### Mean nearest-neighbour distance and effective electron mass of crystals of two elements, calculated values

I calculated the mean nearest-neighbour distance and effective electron mass of 14 crystals of two elements with WC in GPAW 26.7.0. The results are in the table.

```
crystal    structure  mean nearest-neighbour distance (Å)  electron mass (mₑ)
ZnO      zinc blende                               1.9692                0.12
K3Sb           Fm-3m                               3.6323                0.12
SiSn     zinc blende                               2.5958                0.13
BaSe       CsCl type                               3.4039                0.29
BP       zinc blende                               1.9590                0.31
GaP      zinc blende                               2.3740                0.31
SiC         wurtzite                               1.8869                0.35
SrSe       CsCl type                               3.2560                0.39
SiO2          rutile                               1.7741                0.43
BaO2          I4/mmm                               1.8706                0.55
BeO         P4_2/mnm                               1.6271                0.57
CO2         P4_12_12                               1.3715                0.93
Cu2O           Pn-3m                               1.8395                0.94
NaN3            R-3m                               1.5099                1.48
```

In most cases, the crystal with the larger mean nearest-neighbour distance has the smaller effective electron mass. Not every pair follows the tendency. SrSe has a larger mean nearest-neighbour distance than ZnO (3.2560 Å against 1.9692 Å), yet its effective electron mass of 0.39 mₑ is larger than the 0.12 mₑ of ZnO. A further exception is Cu2O compared with BeO. Cu2O has the larger mean nearest-neighbour distance (1.8395 Å versus 1.6271 Å), while its effective electron mass of 0.94 mₑ is larger than that of BeO, which is 0.57 mₑ.